What follows is a table of 6 crystals that contain hydrogen together with their minimum optical phonon frequency, mean nearest-neighbour distance and maximum zone-centre phonon frequency without LO shift, each value calculated with SevenNet-l3i5 in SevenNet.

| crystal | structure | min. optical phonon at Γ (cm⁻¹) | mean nearest-neighbour distance (Å) | max. phonon at Γ, no LO shift (cm⁻¹) |
|---|---|---|---|---|
| GePbH2O4 | I-42d | -690 | 1.4707 | 1359.7 |
| MoSnH2O6 | R-3 | -1514 | 1.5741 | 1267.9 |
| Li2Au3H6 | C2/m | -195 | 1.7637 | 1849.7 |
| Ta2AgHO6 | R3 | -1399 | 1.8460 | 1156.7 |
| ScH2 | fluorite | 1272 | 2.0690 | 1386.8 |
| AcH2 | fluorite | 704 | 2.5579 | 911.5 |

In general, a larger mean nearest-neighbour distance goes along with a higher minimum optical phonon frequency in these crystals, with some exceptions. Not every pair fits the tendency. The mean nearest-neighbour distance of MoSnH2O6 (1.5741 Å) is larger than that of GePbH2O4 (1.4707 Å), but the minimum optical phonon frequency of MoSnH2O6, -1514 cm⁻¹, is lower than the -690 cm⁻¹ found for GePbH2O4. Looking at the minimum optical phonon frequency column, ScH2 stands at the top with 1272 cm⁻¹, whereas MoSnH2O6, at -1514 cm⁻¹, has the lowest minimum optical phonon frequency of the table.

Where the table lists a negative phonon frequency, the value should be read as imaginary, and such a frequency means the structure is not stable as given. It should be kept in mind that these results do not show whether the crystals can all be made, as some are purely theoretical.